## Results for point defects in crystals that contain aluminium: maximum atomic spin moment and maximum gap near the Fermi level

For 7 point defects in crystals that contain aluminium, the maximum atomic spin moment and maximum gap near the Fermi level were calculated with LDA using CP2K. The results are collected in the following table. The atomic positions and cell parameters were fixed at the result of a preceding relaxation with r2SCAN.

```
crystal	crystal structure	defect	max. spin moment of an atom (μB)	max. gap near the Fermi level (eV)
AlAgO2	R-3m	P-doped, cell of 52 atoms	0.67	0.6
InAlN2	P3m1	Al vacancy, cell of 35 atoms	0.70	0.7
ScAlN2	P3m1	C-doped, cell of 36 atoms	0.64	1.8
YAl3O6	R3	16.7% Ge	0.50	2.3
Al4GeO8	C2/m	Al interstitial, cell of 27 atoms	0.54	2.3
ScAlO3	R3c	Ge-doped, cell of 40 atoms	0.54	3.3
LaAlO3	R-3c	Zn-doped, cell of 70 atoms	0.09	3.7
```

In general, the maximum gap near the Fermi level is smaller where the maximum atomic spin moment is larger, with some exceptions. One departure from the trend concerns Ge-doped ScAlO3 and YAl3O6 with 16.7% Ge. With a maximum atomic spin moment of 0.54 μB, Ge-doped ScAlO3 lies above YAl3O6 with 16.7% Ge at 0.50 μB, but its maximum gap near the Fermi level, 3.3 eV, is larger than that of YAl3O6 with 16.7% Ge, 2.3 eV. At the two ends of the range in maximum gap near the Fermi level are P-doped AlAgO2, with 0.6 eV, and Zn-doped LaAlO3, with 3.7 eV.